Values of density of states near the Fermi level and Fermi velocity were computed with TPSS in Quantum ESPRESSO for 7 elemental crystals. They are listed below. Structural relaxation had been carried out beforehand with PBEsol.

| crystal | structure | DOS within 0.2 eV of the Fermi level (states/eV per atom) | mean Fermi velocity (×10⁵ m/s) |
|---|---|---|---|
| Hg | I4/mmm | 0.2 | 11.707 |
| K | hcp | 0.7 | 7.916 |
| Ru | hcp | 0.8 | 7.032 |
| Ti | P6/mmm | 0.9 | 2.270 |
| Ir | hcp | 1.2 | 5.465 |
| Pt | hcp | 1.7 | 3.996 |
| Ti | bcc | 2.1 | 3.126 |

There is a tendency for the Fermi velocity to be lower in crystals whose density of states near the Fermi level is higher. This does not hold for Pt and Ti (P6/mmm): Pt has the higher density of states near the Fermi level of the two, 1.7 states/eV per atom compared with 0.9 states/eV per atom, while its Fermi velocity of 3.996 ×10⁵ m/s is higher than the 2.270 ×10⁵ m/s of Ti (P6/mmm). The density of states near the Fermi level is highest for Ti (bcc) (2.1 states/eV per atom) and lowest for Hg (0.2 states/eV per atom).